# Defect formation energy and maximum shift of a host atom across a set of carbon interstitials

This section looks at 8 carbon interstitials. For each of them, the defect formation energy and maximum shift of a host atom were calculated with PET-OMat-S, using UPET.

| crystal | crystal structure | defect | defect formation energy (eV) | max. shift of a host atom (Å) |
|---|---|---|---|---|
| ReO3 | ReO3 type | C interstitial, cell of 33 atoms | 3.1 | 2.16 |
| TaC | P6_3mc | C interstitial, cell of 33 atoms | 2.2 | 1.60 |
| LiTiO2 | I4_1/amd | C interstitial, cell of 33 atoms | 5.2 | 0.91 |
| Ti4C3 | C2/m | C interstitial, +3% biaxial strain in the (10-10) plane, cell of 29 atoms | 0.8 | 0.70 |
| Be5Pd | Imm2 | C interstitial, −0.5% biaxial strain in the (110) plane, cell of 37 atoms | 3.1 | 0.51 |
| Al5Ni2 | P6_3/mmc | C interstitial, cell of 29 atoms | 1.6 | 0.12 |
| CdPt3 | Cu3Au type | C interstitial, cell of 33 atoms | 0.6 | 0.06 |
| Pd | hcp | C interstitial, cell of 37 atoms | 0.1 | 0.05 |

Crystals with a higher defect formation energy mostly have a larger maximum shift of a host atom as well, although this is a tendency and not a strict rule. The C interstitial in LiTiO2 departs from this tendency: its defect formation energy is higher than that of the C interstitial in ReO3 (5.2 eV against 3.1 eV), yet its maximum shift of a host atom is smaller (0.91 Å against 2.16 Å). Of the crystals in the table, the C interstitial in LiTiO2 has the highest defect formation energy, at 5.2 eV, and the C interstitial in Pd has the lowest defect formation energy, at 0.1 eV. The defect energies are for neutral defects, with atoms exchanged with the pure elements.